# Crystals that contain chromium and their density, band gap, net spin moment per atom and volume per atom

This page gathers density, band gap, net spin moment per atom and volume per atom for 13 crystals that contain chromium. None of these numbers are measured. They come from PBEsol calculations run in Quantum ESPRESSO 7.5.

| crystal | structure | density (g/cm³) | band gap (eV) | net moment per atom (μB) | volume per atom (Å³) |
|---|---|---|---|---|---|
| CrRu2WN4 | P3m1 | 10.7 | 0.0 | 0.2 | 9.6 |
| TiVCrN3 | P-3m1 | 6.1 | 0.0 | 0.3 | 8.7 |
| Nb2CrFe | P4/mmm | 8.7 | 0.0 | 0.1 | 14.1 |
| Ti3Cr2N5 | C2/m | 5.9 | 0.0 | 0.4 | 9.0 |
| CrSn2 | P6_422 | 8.1 | 0.0 | 0.8 | 19.7 |
| CrAgS2 | R3m | 5.3 | 0.5 | 0.8 | 17.4 |
| MgCr2Se4 | spinel | 4.9 | 0.7 | 0.9 | 21.3 |
| Li2CrCoO4 | C2/m | 4.8 | 0.7 | 0.0 | 8.2 |
| LiCrO2 | R-3m | 4.3 | 0.9 | 0.8 | 8.7 |
| CuCrO2 | C2/m | 5.8 | 1.2 | 0.0 | 10.5 |
| NaCrO2 | C2/m | 4.4 | 1.5 | 0.0 | 10.0 |
| Na3CrCl6 | P-31c | 2.3 | 1.8 | 0.3 | 24.0 |
| CaLiCrF6 | P-31c | 3.2 | 2.3 | 0.3 | 12.1 |

On the whole, a larger band gap goes with a lower density in this table. Expect some exceptions. The tendency does not hold for CuCrO2 and Li2CrCoO4. The band gap of CuCrO2 is 1.2 eV and that of Li2CrCoO4 is 0.7 eV, but the density of CuCrO2 (5.8 g/cm³) is higher than that of Li2CrCoO4 (4.8 g/cm³). The 3 crystals that contain nitrogen have a mean band gap of 0.0 eV. For the others the mean is 1.0 eV.